**Crystals that contain oxygen and their band gap, effective electron mass and formation energy**

Below are 9 crystals that contain oxygen. The columns give their band gap, effective electron mass and formation energy. These values come from PBEsol calculations in ABINIT. Unlike the other values, the mean atomic mass is not computed. It comes from the formula alone.

| crystal | structure | band gap (eV) | electron mass (mₑ) | formation energy (eV/atom) | mean atomic mass (u) |
|---|---|---|---|---|---|
| MgIn4CdO8 | F-43m | 1.41 | 0.20 | -1.70 | 51.7 |
| HfGeSn2O8 | P2/m | 1.47 | 0.25 | -2.15 | 51.4 |
| Si3SnO8 | Pmmm | 3.05 | 0.36 | -2.35 | 27.6 |
| BaNaNbSnO6 | F-43m | 3.29 | 0.38 | -2.41 | 46.8 |
| Li2TiWO6 | P4/m | 1.58 | 0.48 | -2.45 | 34.2 |
| Na2TeO4 | Cmcm | 2.23 | 0.52 | -1.29 | 33.9 |
| SrTiO3 | I4/mcm | 1.99 | 0.59 | -3.27 | 36.7 |
| Sr2HfTiO6 | P4/mcc | 2.71 | 0.82 | -3.35 | 49.8 |
| Sr2CaWO6 | Pmmn | 2.84 | 1.24 | -2.83 | 49.5 |

The effective electron mass mostly falls as the formation energy grows. A few crystals may break this pattern. Compare Na2TeO4 with Si3SnO8. The formation energy is higher for Na2TeO4, at -1.29 eV/atom against -2.35 eV/atom. The effective electron mass of Na2TeO4, 0.52 mₑ, is nevertheless larger than that of Si3SnO8, 0.36 mₑ.